A survey of crystals of space group I4/mmm by calculated minimum optical phonon frequency, shear modulus and mean nearest-neighbour distance

For 11 crystals of space group I4/mmm, the minimum optical phonon frequency, shear modulus and mean nearest-neighbour distance listed here were calculated with PBEsol, using CP2K 2026.2.

| crystal | min. optical phonon at Γ (cm⁻¹) | shear modulus (GPa) | mean nearest-neighbour distance (Å) |
|---|---|---|---|
| Cs5Sr2Bi3 | 20.45 | 8 | 3.7841 |
| K5Sr2Bi3 | 27.86 | 9 | 3.5991 |
| SnPb4Te5 | 18.42 | 27 | 3.2301 |
| LiHf2 | 128.49 | 30 | 3.0245 |
| Sr4Sb2O | 68.38 | 30 | 2.8499 |
| NbGe2 | 160.64 | 117 | 2.7774 |
| Ba2HfSe2S2 | 60.89 | 31 | 2.7487 |
| TaAl3 | 164.68 | 108 | 2.7179 |
| NbAl3 | 170.95 | 109 | 2.7125 |
| Al2Ru | 254.44 | 127 | 2.5909 |
| Li3Cl2F | -232.80 | 24 | 2.1237 |

Between Cs5Sr2Bi3 and Al2Ru lies the full spread in shear modulus, from 8 GPa to 127 GPa. In general, a higher minimum optical phonon frequency goes together with a higher shear modulus, though not in every case.

Against this tendency, Cs5Sr2Bi3 has a higher minimum optical phonon frequency than Li3Cl2F (20.45 cm⁻¹ against -232.80 cm⁻¹) but a lower shear modulus (8 GPa against 24 GPa). For the 3 crystals that contain aluminium, the shear modulus averages 115 GPa, whereas the other crystals average 34 GPa.

By convention, an imaginary phonon frequency is reported here as a negative number. Any such entry in the table means that the structure, as given, is not stable.